Summary of shear modulus, Poisson's ratio, bulk modulus and lattice parameter a for crystals of space group P3m1 that contain sulfur

This memo reports the shear modulus, Poisson's ratio, bulk modulus and lattice parameter a of 7 crystals of space group P3m1 that contain sulfur. All values were calculated with PBE+D3(BJ) using the unnamed plane-wave code.

```
crystal	shear modulus (GPa)	Poisson's ratio	bulk modulus (GPa)	a (Å)
ScInSiS	22.54	0.32	53.7	4.367
Zr4Te3Se3S2	15.96	0.31	37.7	3.711
PtSnSe2S2	25.19	0.25	42.2	3.697
Sn2SeS3	22.08	0.24	35.0	3.712
TiSnSeS3	25.23	0.23	38.7	3.501
Mo4Te3Se4S	40.25	0.20	53.3	3.341
WMoSe3S	44.37	0.20	58.5	3.246
```

At 4.367 Å, the lattice parameter a of ScInSiS is the largest in this set. That of WMoSe3S, at 3.246 Å, is the smallest. In general, crystals with a higher Poisson's ratio also have a larger lattice parameter a, although the relation is not strict. The tendency is not followed by Zr4Te3Se3S2 and Sn2SeS3. Here Zr4Te3Se3S2 has the higher Poisson's ratio, 0.31 compared with 0.24, while its lattice parameter a of 3.711 Å is smaller than the value of 3.712 Å for Sn2SeS3.